### Computed density and volume per atom of elemental crystals

This entry collects the density and volume per atom of 10 elemental crystals. All values come from revPBE calculations run in the unnamed code.

```
crystal  structure  density (g/cm³)  volume per atom (Å³)
Be             bcc              1.9                   8.0
Be           Pm-3m              1.4                  10.5
Mn        P6_3/mmc              8.4                  10.9
Cr             bcc              7.4                  11.7
Cr           Pm-3n              7.3                  11.9
Re             bcc             20.3                  15.2
Ge             fcc              6.1                  19.9
Tl          P6/mmm             10.2                  33.4
Gd             hcp              7.5                  34.9
Ca             hcp              1.5                  44.2
```

At 20.3 g/cm³, the density of Re is the highest listed, whereas that of Be (Pm-3m), at 1.4 g/cm³, is the lowest. Plotted against each other, the density and the volume per atom of these crystals scatter without a clear trend. The density of a crystal follows from the mean atomic mass and the volume per atom: dividing the first, in u, by the second, in Å³, and multiplying by 1.6605 yields g/cm³.